Using the unnamed code with rVV10, I obtained the change in volume per atom, substitution energy and distance to the site's neighbours of 16 point defects in crystals that contain sulfur, listed in the table below.

```
crystal     crystal structure                                                               defect  change in volume (%)  substitution energy (eV)  mean distance to neighbours (Å)
ZrSnS4                  P-3m1                                            V-doped, cell of 24 atoms                  -2.8                     2.884                           2.4604
HfTiSe2S2                P3m1                                            P-doped, cell of 24 atoms                  -1.5                     2.314                           2.5543
PdSeS                  P2_1/c                                           Br-doped, cell of 24 atoms                  -0.9                     0.484                           2.7018
Sn2Sb2Te4S              P-3m1                                           Se-doped, cell of 36 atoms                  -0.9                    -0.276                           3.1209
WMoTe2S2                P-6m2  P-doped, −1.6% biaxial strain in the (0001) plane, cell of 24 atoms                  -0.7                     1.179                           2.4792
InSbTe2S                  R3m                                           Se-doped, cell of 35 atoms                  -0.6                    -0.176                           2.8457
WMoSn2S8                 Pmm2                                           Ga-doped, cell of 24 atoms                  -0.5                    -0.008                           2.6229
WMoTe3S                  P3m1                                            V-doped, cell of 24 atoms                  -0.2                     0.090                           2.7015
Bi2S2O                   Cmme                                            P-doped, cell of 30 atoms                  -0.2                     1.961                           2.8686
TaS2                     R-3m                                           Nb-doped, cell of 24 atoms                   0.0                    -0.043                           2.5105
HfWTe2S2                 P3m1                                           Sb-doped, cell of 24 atoms                   0.3                     0.824                           2.8361
VPt3S8                  P-3m1                                           Ta-doped, cell of 36 atoms                   1.6                    -0.937                           2.4896
GaS                      R-3m                                           Te-doped, cell of 52 atoms                   1.9                     1.118                           2.6463
Zn2In2S5                  R3m                                           Br-doped, cell of 36 atoms                   2.2                     0.281                           2.4672
GeS                      Pnma                                            I-doped, cell of 32 atoms                   2.6                     1.123                           3.0144
WMoS4                   P-6m2                                            I-doped, cell of 24 atoms                   3.4                     2.301                           2.8532
```

For these crystals, knowing the change in volume per atom says little about the substitution energy. Of the crystals in the table, V-doped ZrSnS4 has the highest substitution energy (2.884 eV) and Ta-doped VPt3S8 the lowest (-0.937 eV).

Defect energies refer to neutral defects, with atoms exchanged with the pure elements.